### Computed electron mean free path at 300 K, maximum zone-centre phonon frequency without LO shift, basal-plane product of resistivity and mean free path and phonon-limited resistivity at 300 K across crystals of space group P-3m1

Calculations with r2SCAN in the unnamed plane-wave code provided the electron mean free path at 300 K, maximum zone-centre phonon frequency without LO shift, basal-plane product of resistivity and mean free path and phonon-limited resistivity at 300 K of 8 crystals of space group P-3m1, which are summarized in the table below.

| crystal | electron mean free path at 300 K (nm) | max. phonon at Γ, no LO shift (cm⁻¹) | basal-plane product of resistivity and mean free path (×10⁻¹⁶ Ω m²) | resistivity from phonons at 300 K (μΩ cm) |
|---|---|---|---|---|
| HfTi2C3 | 20.82 | 700.38 | 25.0 | 13.45 |
| Hf2TiC3 | 20.82 | 689.78 | 26.6 | 14.22 |
| ZrTa2C3 | 5.18 | 658.23 | 10.6 | 20.90 |
| HfTaC2 | 4.02 | 654.55 | 13.6 | 34.91 |
| Zr2HfN3 | 4.52 | 518.51 | 7.1 | 17.23 |
| Al3Ni2 | 31.21 | 384.36 | 12.3 | 4.96 |
| WMo2 | 14.47 | 241.82 | 7.5 | 5.54 |
| TaMo2 | 17.90 | 230.54 | 8.4 | 4.81 |

When the crystals are compared pairwise, the one with the larger basal-plane product of resistivity and mean free path mostly has the higher maximum zone-centre phonon frequency without LO shift too. Against this trend, TaMo2 has a larger basal-plane product of resistivity and mean free path than Zr2HfN3 (8.4 ×10⁻¹⁶ Ω m² versus 7.1 ×10⁻¹⁶ Ω m²), and still the maximum zone-centre phonon frequency without LO shift of TaMo2 is lower: 230.54 cm⁻¹ against 518.51 cm⁻¹. Averaged over the 4 crystals that contain carbon, the maximum zone-centre phonon frequency without LO shift is 675.74 cm⁻¹. For the remaining crystals the average is 343.81 cm⁻¹. Among these crystals, HfTi2C3 has the highest maximum zone-centre phonon frequency without LO shift (700.38 cm⁻¹), while TaMo2 has the lowest (230.54 cm⁻¹).